The table below lists the defect formation energy, maximum shift of a host atom and outward shift of the neighbours of 8 point defects in crystals that contain selenium, all calculated with PBE+D3(BJ) in GPAW.

<table>
<tr><th>crystal</th><th>crystal structure</th><th>defect</th><th>defect formation energy (eV)</th><th>max. shift of a host atom (Å)</th><th>mean outward shift of neighbours (Å)</th></tr>
<tr><td>TiSn3Se8</td><td>P-3m1</td><td>Sn vacancy (site 2 of 2), cell of 35 atoms</td><td>3.0</td><td>0.78</td><td>−0.3</td></tr>
<tr><td>Al8Se5S3</td><td>P3m1</td><td>Se vacancy (site 5 of 5), cell of 47 atoms</td><td>3.0</td><td>0.38</td><td>−0.4</td></tr>
<tr><td>Ga4Se3S</td><td>P3m1</td><td>Se vacancy (site 3 of 3), cell of 31 atoms</td><td>2.8</td><td>0.22</td><td>−0.2</td></tr>
<tr><td>SnSeS</td><td>P3m1</td><td>S-on-Sn antisite, +0.8% biaxial strain in the (0001) plane, cell of 27 atoms</td><td>2.3</td><td>0.18</td><td>0.0</td></tr>
<tr><td>BiSe</td><td>P-3m1</td><td>Bi-on-Se antisite (site 3 of 3), cell of 36 atoms</td><td>0.2</td><td>0.12</td><td>0.0</td></tr>
<tr><td>HfTiSe2S2</td><td>P2/m</td><td>Ti-on-Hf antisite, cell of 24 atoms</td><td>0.8</td><td>0.09</td><td>−0.1</td></tr>
<tr><td>NbWSe4</td><td>Pmmn</td><td>W-on-Nb antisite, cell of 24 atoms</td><td>0.9</td><td>0.05</td><td>0.0</td></tr>
<tr><td>WMoSe4</td><td>P-6m2</td><td>Mo-on-W antisite, +0.75% biaxial strain in the (0001) plane, cell of 24 atoms</td><td>−0.4</td><td>0.01</td><td>0.0</td></tr>
</table>

On average, the defect formation energy comes to 2.2 eV for the 4 crystals that contain sulfur and to 0.9 eV for the rest. Where the maximum shift of a host atom is larger, the defect formation energy tends to be higher too. The trend does not hold for the Bi-on-Se antisite in BiSe and the W-on-Nb antisite in NbWSe4. The maximum shift of a host atom of the Bi-on-Se antisite in BiSe (0.12 Å) exceeds that of the W-on-Nb antisite in NbWSe4 (0.05 Å), while the defect formation energy of the Bi-on-Se antisite in BiSe (0.2 eV) is lower than the 0.9 eV of the W-on-Nb antisite in NbWSe4. Each defect is neutral, and its energy describes the exchange of atoms with the pure elements.